GPAW calculations at the PBEsol level were carried out for 7 films with (110) faces, and the resulting electron affinity, band gap and surface energy relative to the bulk and H2 are tabulated below.

| crystal | crystal structure | film | electron affinity (eV) | band gap (eV) | surface energy against bulk and H2 (J/m²) |
|---|---|---|---|---|---|
| C(110) | diamond | 16.4 Å, H-capped | 1.0 | 2.00 | -0.8 |
| Si(110) | C2/m | 6.5 Å, H-capped | 3.1 | 2.05 | 0.1 |
| Ge(110) | Ia-3 | 4.9 Å, H-capped | 3.4 | 1.39 | 0.4 |
| SiGe(110) | zinc blende | 5.9 Å, H-capped | 3.2 | 1.44 | 0.3 |
| Sn(110) | diamond | 4.6 Å, H-capped | 3.5 | 1.35 | 0.5 |
| SiC(110) | zinc blende | 20.0 Å, H-capped | 3.6 | 1.41 | 0.0 |
| GeSn(110) | zinc blende | 10.8 Å, H-capped | 3.9 | 0.47 | 0.4 |

Crystals with a larger band gap tend to have a smaller electron affinity. Against this trend, the electron affinity of Si(110) (3.1 eV) is larger than that of C(110) (1.0 eV), even though the band gap of Si(110) (2.05 eV) is larger than that of C(110) (2.00 eV). Among the crystals listed, GeSn(110) has the largest electron affinity, at 3.9 eV, and C(110) the smallest, at 1.0 eV.